Calculations with PBE+D3(BJ) in GPAW give the energy above the bulk, band gap and effective hole mass of 8 sheets that contain indium. The table collects the results.

| crystal | form | energy above the bulk (J/m²) | band gap (eV) | hole mass (mₑ) |
|---|---|---|---|---|
| Ga2InSe2S | single layer | 0.29 | 1.897 | 2.57 |
| YInSe2S | single layer | 0.35 | 1.603 | 0.42 |
| In8Se5S3 | 2 layers | 0.31 | 1.192 | 4.35 |
| GaIn5Se5S | 2 layers | 0.31 | 1.167 | 2.36 |
| AlInS3 | 2 layers | 0.31 | 1.155 | 0.51 |
| ScInSe3 | single layer | 0.44 | 0.814 | 0.33 |
| InSbSe3 | single layer | 0.39 | 0.737 | 0.38 |
| In2TeSe | 3 layers | 0.33 | 0.545 | 1.25 |

On the whole, the energy above the bulk is lower where the effective hole mass is larger. This is a tendency, not a law. In8Se5S3 is an exception. Its effective hole mass is larger than that of Ga2InSe2S (4.35 mₑ against 2.57 mₑ). Yet its energy above the bulk, 0.31 J/m², is higher than that of Ga2InSe2S, 0.29 J/m². Of all entries, ScInSe3 has the highest energy above the bulk (0.44 J/m²). At the other end stands Ga2InSe2S, with 0.29 J/m². On average, the energy above the bulk is 0.31 J/m² for the 5 crystals that contain sulfur, and 0.39 J/m² for the rest.